For this exercise, 8 films with (11-20) faces that contain tellurium were calculated with r2SCAN in VASP, and the table gives their minimum direct gap, ionisation energy, surface energy and electron affinity.

```json
[
  {"crystal": "MgZnTe2(11-20)", "crystal structure": "R3m", "film": "4.4 Å", "minimum direct gap (eV)": 3.154, "ionisation energy (eV)": 5.9, "surface energy (J/m²)": 0.283, "electron affinity (eV)": 2.782},
  {"crystal": "MgZn2Te3(11-20)", "crystal structure": "P3m1", "film": "4.4 Å", "minimum direct gap (eV)": 3.015, "ionisation energy (eV)": 5.8, "surface energy (J/m²)": 0.273, "electron affinity (eV)": 2.813},
  {"crystal": "Cd5Te4S(11-20)", "crystal structure": "R3m", "film": "4.5 Å", "minimum direct gap (eV)": 2.390, "ionisation energy (eV)": 5.7, "surface energy (J/m²)": 0.221, "electron affinity (eV)": 3.338},
  {"crystal": "CdTe(11-20)", "crystal structure": "wurtzite", "film": "11.5 Å", "minimum direct gap (eV)": 1.916, "ionisation energy (eV)": 5.6, "surface energy (J/m²)": 0.239, "electron affinity (eV)": 3.712},
  {"crystal": "ZnCd4Te4Se(11-20)", "crystal structure": "R3m", "film": "8.9 Å", "minimum direct gap (eV)": 1.808, "ionisation energy (eV)": 5.6, "surface energy (J/m²)": 0.259, "electron affinity (eV)": 3.808},
  {"crystal": "MgPbTeSe(11-20)", "crystal structure": "R3m", "film": "4.3 Å", "minimum direct gap (eV)": 2.542, "ionisation energy (eV)": 5.4, "surface energy (J/m²)": 0.203, "electron affinity (eV)": 3.116},
  {"crystal": "Ge2TeSe(11-20)", "crystal structure": "R3m", "film": "6.1 Å", "minimum direct gap (eV)": 1.020, "ionisation energy (eV)": 5.2, "surface energy (J/m²)": 0.351, "electron affinity (eV)": 4.302},
  {"crystal": "GeSnTeSe(11-20)", "crystal structure": "R3m", "film": "6.3 Å", "minimum direct gap (eV)": 1.088, "ionisation energy (eV)": 4.9, "surface energy (J/m²)": 0.353, "electron affinity (eV)": 4.188}
]
```

The order by minimum direct gap is the order by electron affinity turned upside down. Of the crystals in the table, MgZnTe2(11-20) has the largest minimum direct gap, 3.154 eV, and Ge2TeSe(11-20) the smallest, 1.020 eV. A mean minimum direct gap of 2.904 eV is found for the 3 crystals that contain magnesium, and one of 1.644 eV for the rest.